## How silicon interstitials compare in density of states near the Fermi level and defect formation energy

Using PBEsol as implemented in GPAW, we computed the density of states near the Fermi level and defect formation energy of 15 silicon interstitials, and the table shows them side by side.

| crystal | crystal structure | defect | DOS within 0.4 eV of the Fermi level (states/eV per atom) | defect formation energy (eV) |
|---|---|---|---|---|
| HfSi | Pnma | Si interstitial, cell of 33 atoms | 0.341 | 4.3 |
| Li15Si4 | I-43d | Si interstitial, cell of 39 atoms | 0.160 | 1.2 |
| Pt2MoSi3 | Pmc2_1 | Si interstitial, cell of 25 atoms | 0.351 | 3.4 |
| HfTaSi2 | R-3m | Si interstitial, cell of 29 atoms | 0.487 | 0.8 |
| Pt2Si | I4/mmm | Si interstitial, cell of 25 atoms | 0.386 | 2.2 |
| Si3GeC2 | P3m1 | Si interstitial, cell of 25 atoms | 0.198 | 0.8 |
| Co3NiSi8 | I4/mmm | Si interstitial, cell of 25 atoms | 0.229 | 3.1 |
| NiSi2 | fluorite | Si interstitial, cell of 25 atoms | 0.329 | 4.8 |
| Al8Si3C3 | Cm | Si interstitial, cell of 29 atoms | 0.246 | 0.6 |
| Zr3Cu4Si2 | P-62m | Si interstitial, cell of 28 atoms | 0.404 | 2.2 |
| HfTi3Si4 | Pm | Si interstitial, cell of 33 atoms | 0.431 | 3.6 |
| Sr2Cu2SiGe | Pmm2 | Si interstitial, cell of 25 atoms | 0.468 | 0.5 |
| BaSi2 | P6/mmm | Si interstitial, cell of 37 atoms | 0.517 | 4.2 |
| MoSi4C5 | P3m1 | Si interstitial, cell of 41 atoms | 0.217 | 1.7 |
| Si5Ge2SnC4 | Cm | Si interstitial, cell of 25 atoms | 0.170 | 3.2 |

Set against each other, the defect formation energies and densities of states near the Fermi level of these crystals scatter without a clear pattern. These are neutral defects. Their energies are calculated for atoms exchanged with the pure elements.